**Calculated transverse speed of sound and mean nearest-neighbour distance for crystals of space group Imm2**

We used GPAW with PBE to calculate the transverse speed of sound and mean nearest-neighbour distance of 9 crystals of space group Imm2, and the table summarizes what came out.

```
crystal,transverse speed of sound (km/s),mean nearest-neighbour distance (Å)
BeCd2Se2S,2.15,2.3491
AlGaInSb3,2.24,2.7249
In3AsP2,2.46,2.5896
Si3Ge2Sn,3.39,2.4621
Al3As2P,3.62,2.4213
TaNbN2,4.62,2.2234
B3SbP2,5.40,2.0074
SiC,6.73,1.7822
B3P2N,7.70,1.7264
```

On the whole, crystals with a higher transverse speed of sound tend to have a smaller mean nearest-neighbour distance, although the trend is not without exceptions. A counterexample is In3AsP2, whose transverse speed of sound (2.46 km/s) is higher than that of BeCd2Se2S (2.15 km/s) but whose mean nearest-neighbour distance (2.5896 Å) is larger than the value for BeCd2Se2S (2.3491 Å). The transverse speed of sound is highest for B3P2N (7.70 km/s) and lowest for BeCd2Se2S (2.15 km/s).